### Distance to the site's neighbours and maximum gap near the Fermi level of point defects in crystals that contain phosphorus

The table below lists the distance to the site's neighbours and maximum gap near the Fermi level of 13 point defects in crystals that contain phosphorus, all calculated with PBEsol in the unnamed plane-wave code.

```
crystal     crystal structure                                              defect  mean distance to neighbours (Å)  max. gap near the Fermi level (eV)
GaIn6P7                   R3m                                            5.56% Ge                           2.4030                                0.24
CdSnP2                  I-42d                          Ge-doped, cell of 40 atoms                           2.3538                                0.39
GaP               zinc blende                          As-doped, cell of 32 atoms                           2.5027                                0.48
Ga2AsP                     Cm  25% Se, −0.75% biaxial strain in the (11-20) plane                           2.5234                                0.53
Ga5As4P                    Cm                          In-doped, cell of 30 atoms                           2.5886                                0.57
Ga3CuP2Se2              P-4m2                                              25% Si                           2.3615                                0.60
SrCd2AsP                 P4mm                                            12.5% Ag                           2.8402                                0.61
CdGeP2                  I-42d                          Te-doped, cell of 40 atoms                           2.7424                                0.67
CdSiP2                  I-42d                          Ni-doped, cell of 40 atoms                           2.2332                                0.75
Al3Sb2P                  Imm2                          Zn-doped, cell of 30 atoms                           2.5146                                0.80
Na2Ge3P3                 C2/m                          Te-doped, cell of 48 atoms                           2.7035                                0.97
Mg2Si2AsP3                 C2                          Sb-doped, cell of 32 atoms                           2.6381                                1.00
Al5Ga3AsP7                R3m                          Zn-doped, cell of 48 atoms                           2.3554                                1.11
```

At one end of the range stands SrCd2AsP with 12.5% Ag, with a distance to the site's neighbours of 2.8402 Å, and at the other Ni-doped CdSiP2, with 2.2332 Å. Within this table, the maximum gap near the Fermi level and the distance to the site's neighbours show no clear relation to each other. With maximum gaps near the Fermi level of 0.60 eV and 0.61 eV, Ga3CuP2Se2 with 25% Si and SrCd2AsP with 12.5% Ag are almost alike in this respect, but their distances to the site's neighbours, 2.3615 Å and 2.8402 Å, are clearly apart.